This page collects 18 crystals that contain oxygen together with their minimum direct gaps, which we calculated with LDA using SIESTA 5.4.2. Structure relaxation was done separately with PBE before the calculations shown here. The mean atomic mass is not a result of the calculations but follows directly from the chemical formula.

| crystal | mean atomic mass (u) | minimum direct gap (eV) |
|---|---|---|
| Sc2P3H3O9 (P6_3/m) | 19 | 4.50 |
| AlTlSiO4 (P6_3) | 46 | 4.17 |
| MgHfO3 (R3c) | 50 | 5.06 |
| Zr3HfO8 (Amm2) | 48 | 4.07 |
| GeSnO4 (I4_1/a) | 43 | 0.71 |
| HfCdO3 (C2/m) | 68 | 2.59 |
| BaTiAl2O6 (Imm2) | 34 | 2.03 |
| TiO2 (I4_1/amd) | 27 | 2.32 |
| Y3ScO6 (P-3m1) | 41 | 3.23 |
| Ba2ZnMoO6 (Fm-3m) | 53 | 2.21 |
| Sr3CaNb2O9 (P-3m1) | 42 | 2.84 |
| Cs3ClO (Pnma) | 90 | 1.34 |
| SrSnO3 (Pnma) | 51 | 1.60 |
| Ti2N2O (Cc) | 28 | 1.39 |
| TaAlO4 (Pbcn) | 45 | 3.14 |
| AlGa3O6 (Cm) | 33 | 2.32 |
| Sr2HfSnO6 (Fm-3m) | 57 | 3.55 |
| Ba2ZrTiO6 (Pmm2) | 51 | 2.65 |

The mean atomic mass does not follow the minimum direct gap in any recognisable pattern across this set. MgHfO3 shows the largest minimum direct gap in this set, 5.06 eV, and GeSnO4 the smallest, 0.71 eV. Averaged over the 4 crystals that contain hafnium, the minimum direct gap is 3.82 eV, compared with 2.46 eV for the rest.